**Table of mean nearest-neighbour distance and density of states near the Fermi level for films with (100) faces that contain nitrogen**

For each of the 20 films with (100) faces that contain nitrogen below, the mean nearest-neighbour distance and density of states near the Fermi level were calculated with PBEsol, using the unnamed code.

```
crystal          crystal structure    film  mean nearest-neighbour distance (Å)  DOS within 0.2 eV of the Fermi level (states/eV per atom)
Ga3Sb2N(100)                 I-4m2   5.8 Å                                 2.30                                                       0.23
Zr3Hf2N5(100)                 C2/m   4.6 Å                                 2.06                                                       0.32
NbW2CN2(100)                    C2  12.1 Å                                 2.12                                                       0.35
ZrTi5N6(100)                  C2/m   6.4 Å                                 2.08                                                       0.37
TiTa2Nb2N5(100)               C2/m  13.9 Å                                 2.09                                                       0.39
Ti4MoN5(100)                  C2/m  12.9 Å                                 2.01                                                       0.43
ZrTi4N5(100)                  C2/m   8.8 Å                                 1.99                                                       0.43
Ti3Cr2N5(100)                 C2/m   4.2 Å                                 1.86                                                       0.44
Ti5NbN6(100)                  C2/m   9.0 Å                                 2.05                                                       0.44
WMoN2(100)                    Pmm2  10.0 Å                                 2.12                                                       0.49
TaNb3N4(100)                  Imm2   7.4 Å                                 2.09                                                       0.50
VWN2(100)                     Imm2   7.0 Å                                 2.03                                                       0.53
Ti2N(100)                 I4_1/amd   4.1 Å                                 2.04                                                       0.57
Zr3HfN4(100)                  Imm2   7.9 Å                                 2.16                                                       0.58
ZrTiN(100)                    Cmmm  13.9 Å                                 2.12                                                       0.64
ZrHfTi2N2(100)                Cmmm  10.4 Å                                 2.11                                                       0.68
HfTiN(100)                    Cmmm   6.9 Å                                 2.10                                                       0.71
Ta2Mo2CN(100)                I-4m2   4.3 Å                                 2.10                                                       0.73
TiMoN(100)                    Imma   6.2 Å                                 2.00                                                       0.78
Cs2NF(100)                    Imm2   5.6 Å                                 2.47                                                       1.27
```

Knowing the mean nearest-neighbour distance of a crystal in this set gives little indication of its density of states near the Fermi level. The density of states near the Fermi level ranges from 0.23 states/eV per atom for Ga3Sb2N(100) to 1.27 states/eV per atom for Cs2NF(100).